# Results for films with (11-20) faces: density of states near the Fermi level, work function, surface energy and mean nearest-neighbour distance

Below you find the density of states near the Fermi level, work function, surface energy and mean nearest-neighbour distance for 7 films with (11-20) faces. The numbers are calculated values. We used r2SCAN+rVV10 in the unnamed plane-wave code.

```
crystal	crystal structure	film	DOS within 0.2 eV of the Fermi level (states/eV per atom)	work function (eV)	surface energy (J/m²)	mean nearest-neighbour distance (Å)
Al3Ni2(11-20)	P-3m1	4.0 Å	0.67	4.689	2.047	2.40
Al3NiPt(11-20)	P3m1	8.3 Å	0.31	4.823	1.896	2.45
ThAl2(11-20)	P6/mmm	8.8 Å	0.74	4.195	1.707	2.80
LiOsO3(11-20)	R-3c	7.6 Å	0.35	5.266	1.679	1.85
InCu2Sb(11-20)	P-6m2	6.3 Å	0.51	4.712	1.085	2.55
LiNiSO(11-20)	P3m1	4.5 Å	0.52	5.206	1.017	1.97
LaI(11-20)	NiAs type	8.0 Å	0.83	2.324	0.770	3.25
```

Compare the work function with the mean nearest-neighbour distance. On the whole, a larger work function comes with a smaller mean nearest-neighbour distance. Compare Al3NiPt(11-20) with Al3Ni2(11-20). The work function is 4.823 eV for Al3NiPt(11-20) and 4.689 eV for Al3Ni2(11-20). By the tendency, you would expect the opposite of what we find: the mean nearest-neighbour distance of Al3NiPt(11-20) is larger, 2.45 Å against 2.40 Å. The largest work function belongs to LiOsO3(11-20) (5.266 eV). The smallest work function belongs to LaI(11-20) (2.324 eV).